**Calculated density and volume per atom for crystals of space group P3_121 that contain oxygen**

This table collects 9 crystals of space group P3_121 that contain oxygen. Their density and volume per atom were calculated with UPET 0.3.1 at the PET-OMat-S level. Unlike the other columns, the mean atomic mass is worked out from the formula alone.

| crystal | density (g/cm³) | volume per atom (Å³) | mean atomic mass (u) |
|---|---|---|---|
| TiO2 | 2.18 | 20.2 | 26.6 |
| VO2 | 2.37 | 19.4 | 27.6 |
| AlPO4 | 2.47 | 13.7 | 20.3 |
| ZrO2 | 2.66 | 25.7 | 41.1 |
| CaLi2SiO4 | 2.77 | 10.9 | 18.3 |
| FePO4 | 2.78 | 15.0 | 25.1 |
| SrLi2SiO4 | 3.45 | 11.6 | 24.2 |
| GeO2 | 4.02 | 14.4 | 34.9 |
| HfO2 | 4.68 | 24.9 | 70.2 |

On the whole, volume per atom and mean atomic mass rise together here: a larger volume per atom usually comes with a higher mean atomic mass. One exception is TiO2. Its volume per atom is larger than that of GeO2 (20.2 Å³ against 14.4 Å³), yet its mean atomic mass is lower (26.6 u against 34.9 u).